Below are 8 crystals of two elements with their band gaps. The values come from calculations with MS1, run in VASP. The structures were not relaxed with the method used here. They were relaxed with r2SCAN+D3(BJ) first. Unlike the other values, the mean atomic mass follows directly from the formula.

| crystal | mean atomic mass (u) | band gap (eV) |
|---|---|---|
| HfTe2 (CdI2 type) | 144.6 | 0.0 |
| PtSe2 (CdI2 type) | 117.7 | 0.0 |
| TaSe2 (R-3m) | 113.0 | 0.0 |
| HfSe2 (CdI2 type) | 112.1 | 0.7 |
| MoSe2 (P6_3/mmc) | 84.6 | 1.0 |
| HfS2 (CdI2 type) | 80.9 | 1.3 |
| TiSe2 (P6_3mc) | 68.6 | 0.0 |
| V2O5 (P2_1/m) | 26.0 | 1.9 |

Along HfS2 1.3 eV, HfSe2 0.7 eV, HfTe2 0.0 eV, one element is replaced by the next one down its group. The band gap goes down each time. Where the band gap is larger, the mean atomic mass is mostly lower. Not every pair fits. For HfSe2 the band gap is 0.7 eV, for TiSe2 it is 0.0 eV, so HfSe2 has the larger band gap. Its mean atomic mass, 112.1 u, is still higher than that of TiSe2, 68.6 u. The table can be split by whether the crystals contain selenium. The 5 that do have a mean band gap of 0.3 eV. The others have a mean of 1.1 eV.